Table of crystals that contain palladium with maximum zone-centre phonon frequency without LO shift and minimum optical phonon frequency

The numbers below are calculated, not measured: maximum zone-centre phonon frequency without LO shift and minimum optical phonon frequency for 14 crystals that contain palladium, obtained with WC in SIESTA.

```
crystal    structure  max. phonon at Γ, no LO shift (cm⁻¹)  min. optical phonon at Γ (cm⁻¹)
Ni3Pd     Cu3Au type                                 299.7                              200
Sr2PdO3         Immm                                 657.9                             -132
PdAs2           Pa-3                                 259.7                               89
LiGa2Pd      Heusler                                 369.5                              133
Ni2PdSn        F-43m                                 218.6                              148
FePd3           Pmmm                                 221.3                               95
MgPd          P4/mmm                                 256.2                              241
LiAl2Pd      Heusler                                 448.5                              196
Na2PdI6        Fm-3m                                 210.0                              -50
LiPdSn2      Heusler                                 303.1                               86
NiPdO2          R-3m                                 632.8                              142
CuAgPdBi       F-43m                                 137.7                               93
PdF2          rutile                                 391.8                               61
CuAgPdSb       F-43m                                 154.2                              103
```

For these crystals, knowing the maximum zone-centre phonon frequency without LO shift doesn't tell you much about the minimum optical phonon frequency. The maximum zone-centre phonon frequency without LO shift ranges from 137.7 cm⁻¹ for CuAgPdBi up to 657.9 cm⁻¹ for Sr2PdO3. The maximum zone-centre phonon frequency without LO shift hardly separates PdAs2 (259.7 cm⁻¹) from MgPd (256.2 cm⁻¹), but the minimum optical phonon frequency does: 89 cm⁻¹ for the first and 241 cm⁻¹ for the second.

In the phonon table, a negative frequency is how an imaginary frequency is reported. An imaginary mode tells you that the structure is not stable in this form.